Minimum optical phonon frequency, mean nearest-neighbour distance and density of crystals of space group Amm2 that contain antimony

Calculations with SevenNet-0 in SevenNet give the minimum optical phonon frequency, mean nearest-neighbour distance and density of the 8 crystals of space group Amm2 that contain antimony shown in the table.

| crystal | min. optical phonon at Γ (cm⁻¹) | mean nearest-neighbour distance (Å) | density (g/cm³) |
|---|---|---|---|
| Li2NbSbO6 | 51 | 1.92 | 3.6 |
| In4SbP3 | 45 | 2.61 | 4.8 |
| Al2GaBSb3N | 57 | 2.08 | 4.9 |
| Ga3InSbAs3 | 49 | 2.54 | 5.2 |
| Ga3InSb4 | 42 | 2.72 | 5.3 |
| ScBSb2 | -301 | 2.39 | 5.8 |
| In2Cu3Sb | -38 | 2.69 | 7.8 |
| Au2PbSbP | -39 | 2.53 | 9.4 |

Crystals with a higher minimum optical phonon frequency tend to have a lower density. An exception: Al2GaBSb3N has a higher minimum optical phonon frequency than Li2NbSbO6 (57 cm⁻¹ and 51 cm⁻¹), but the density of Al2GaBSb3N, 4.9 g/cm³, is higher than that of Li2NbSbO6, 3.6 g/cm³. A phonon frequency reported as negative in the table is an imaginary frequency. We conclude that the structure cannot be stable in the form considered.